# Single layers: computed minimum direct gap and electron affinity

The following table holds the minimum direct gap and electron affinity of 20 single layers. All values come from calculations with PBE in the unnamed code.

```
crystal	minimum direct gap (eV)	electron affinity (eV)
La2Se2O	0.3	4.39
InBiTe2Se	0.5	4.90
TiTeSe	0.6	5.14
ZrSeS	0.7	5.29
Zr3TiS8	0.7	5.59
As2Se3	0.9	4.51
HfSnS4	1.0	6.26
ScSbTe2Se	1.0	4.24
BiSbS3	1.0	5.30
Au2HgSiS4	1.0	4.53
SnBi2Te4	1.0	4.40
Bi2Se2O	1.1	4.27
Zr3HfS8	1.2	5.27
Bi4Te3Se3	1.3	4.78
WMoSe4	1.5	3.75
PtSe2	1.5	4.33
ZnAu2SiS4	1.7	3.59
Ga4SeS5	2.1	3.76
MgSn2O3	2.3	2.61
ZnCl2	4.5	3.42
```

Sorting by electron affinity, we find that the minimum direct gap mostly falls as the electron affinity rises. A case that does not fit is the comparison of HfSnS4 (electron affinity 6.26 eV, minimum direct gap 1.0 eV) with La2Se2O (electron affinity 4.39 eV, minimum direct gap 0.3 eV), where the larger electron affinity is accompanied by a larger minimum direct gap.